Calculated net spin moment per atom, density of states near the Fermi level and mean nearest-neighbour distance of films with (10-10) faces that contain antimony

Below are 7 films with (10-10) faces that contain antimony. For each, the net spin moment per atom, density of states near the Fermi level and mean nearest-neighbour distance were calculated. The calculations used PBEsol in GPAW.

| crystal | film | net moment per atom (μB) | DOS within 0.2 eV of the Fermi level (states/eV per atom) | mean nearest-neighbour distance (Å) |
|---|---|---|---|---|
| Mn3Sb2P(10-10) | 10 Å, P at the surface | 1.509 | 0.667 | 2.5617 |
| Mn3BiSb2(10-10) | 10 Å, Bi at the surface | 1.537 | 0.676 | 2.6867 |
| CrPtSb2(10-10) | 7 Å, Sb at the surface | 0.796 | 0.499 | 2.6803 |
| CrPtSbP(10-10) | 7 Å, P at the surface | 0.790 | 0.572 | 2.5500 |
| MnSb(10-10) | 10 Å, Sb at the surface | 1.530 | 0.680 | 2.6613 |
| CrPtBiSb(10-10) | 7 Å, Bi at the surface | 0.809 | 0.535 | 2.6989 |
| Mn3Sb2As(10-10) | 10 Å, As at the surface | 1.533 | 0.624 | 2.5977 |

Where the net spin moment per atom is larger, the density of states near the Fermi level is mostly higher too. Mn3BiSb2(10-10) and MnSb(10-10) break the tendency. With 1.537 μB, the net spin moment per atom of Mn3BiSb2(10-10) is larger than the 1.530 μB of MnSb(10-10). Its density of states near the Fermi level, 0.676 states/eV per atom, is lower than the 0.680 states/eV per atom of MnSb(10-10).